Table of minimum direct gap and effective electron mass for crystals of three elements

The table lists the minimum direct gap and effective electron mass of 11 crystals of three elements. All values were calculated with PBE in CP2K 2026.2. Each crystal structure was first relaxed with PBEsol. The present values were calculated afterwards.

```
crystal    structure  minimum direct gap (eV)  electron mass (mₑ)
Zn2CdS3         P3m1                      1.5                0.16
Si2P2O        Cmc2_1                      1.6                0.42
Ba5Br8Cl2       P4/n                      4.7                0.75
B6PN5             R3                      4.0                0.41
YGaO3           C2/m                      3.0                0.39
Hf3SnO8         Fmm2                      4.0                0.77
MgZn5O6           R3                      1.1                0.19
PbS2O5        P2_1/c                      3.7                1.89
SnSiO4         P-3m1                      1.6                0.44
In6TeO12         R-3                      1.1                0.17
SnSiO4         F-43m                      2.9                0.46
```

The largest effective electron mass in the table belongs to PbS2O5, with 1.89 mₑ. The smallest belongs to Zn2CdS3, with 0.16 mₑ. Where the minimum direct gap is larger, the effective electron mass is mostly larger too. B6PN5 does not fit this pattern when set beside SnSiO4 (F-43m). Its minimum direct gap is larger, 4.0 eV against 2.9 eV. Its effective electron mass is smaller, 0.41 mₑ against 0.46 mₑ.